The mean nearest-neighbour distance, bulk modulus and elastic constant C13 of 11 crystals of space group P3m1 were calculated with VASP 6.6.1 at the PBEsol level and are collected in the table.

| crystal | mean nearest-neighbour distance (Å) | bulk modulus (GPa) | C13 (GPa) |
|---|---|---|---|
| Ca2BiI | 3.1141 | 25.9 | 18.0 |
| MgZnTe2 | 2.6717 | 42.0 | 27.2 |
| Al3Ga3Sb5As | 2.6030 | 54.8 | 26.1 |
| GaIn5As3P3 | 2.5409 | 61.6 | 32.7 |
| ZnCd2S3 | 2.4208 | 65.2 | 46.3 |
| MgZn2HgS4 | 2.3764 | 66.6 | 46.4 |
| ScAlP2 | 2.4118 | 73.2 | 60.7 |
| AlGa3P2N2 | 2.0487 | 115.0 | 60.5 |
| AlCuPt2 | 2.5579 | 205.1 | 132.0 |
| TaVMoP3 | 2.4186 | 212.1 | 168.1 |
| ZrHfCN | 2.2828 | 252.2 | 110.4 |

The bulk modulus ranges from 25.9 GPa for Ca2BiI to 252.2 GPa for ZrHfCN. On the whole, the elastic constant C13 is higher where the bulk modulus is higher. Compare Al3Ga3Sb5As and MgZnTe2: 54.8 GPa against 42.0 GPa for the bulk modulus, but 26.1 GPa against 27.2 GPa for the elastic constant C13, so the elastic constant C13 of Al3Ga3Sb5As is lower despite its higher bulk modulus.